For each of 6 crystals of the NiAs type that contain platinum, volume per atom and basal-plane product of resistivity and mean free path are given. These were obtained with PBEsol, run in the unnamed plane-wave code.

| crystal | volume per atom (Å³) | basal-plane product of resistivity and mean free path (×10⁻¹⁶ Ω m²) |
|---|---|---|
| CuPt | 14.8 | 7.40 |
| PtGe | 16.9 | 7.57 |
| NbPt | 18.6 | 8.01 |
| PtSn | 20.0 | 8.48 |
| PtSb | 20.6 | 10.16 |
| PtTe | 21.4 | 10.56 |

The volume per atom ranges from 14.8 Å³ for CuPt to 21.4 Å³ for PtTe. The order by basal-plane product of resistivity and mean free path and the order by volume per atom coincide for every crystal in the table.